Survey of volume per atom and density across crystals that contain sulfur

Calculations with PBE+TS in VASP give the volume per atom and density of 7 crystals that contain sulfur. The table collects the results. The column for mean atomic mass is taken from the formula alone, not from the calculations.

| crystal | structure | volume per atom (Å³) | density (g/cm³) | mean atomic mass (u) |
|---|---|---|---|---|
| PtS2 | CdI2 type | 18.06 | 7.944 | 86.4 |
| HgS | zinc blende | 26.11 | 7.398 | 116.3 |
| TaS2 | P6_3/mmc | 18.47 | 7.344 | 81.7 |
| TaS2 | CdI2 type | 18.61 | 7.289 | 81.7 |
| HfS2 | CdI2 type | 21.69 | 6.191 | 80.9 |
| BaS | rock salt | 33.79 | 4.162 | 84.7 |
| ZnS | wurtzite | 20.01 | 4.043 | 48.7 |

Of all entries, PtS2 has the highest density (7.944 g/cm³). At the other end stands ZnS, with 4.043 g/cm³. A trend is visible. Crystals with a higher density mostly show a higher mean atomic mass. Compare TaS2 (P6_3/mmc) and BaS. The density of TaS2 (P6_3/mmc) is higher, at 7.344 g/cm³ against 4.162 g/cm³. Yet its mean atomic mass is lower: 81.7 u against 84.7 u. The atoms of BaS are heavier than those of TaS2 (P6_3/mmc). Even so, BaS is less dense. Each atom takes up more room, with 33.79 Å³ against 18.47 Å³. This fully accounts for the difference. A similar density does not imply a similar mean atomic mass. For HgS the values are 7.398 g/cm³ and 116.3 u. For TaS2 (P6_3/mmc) they are 7.344 g/cm³ and 81.7 u.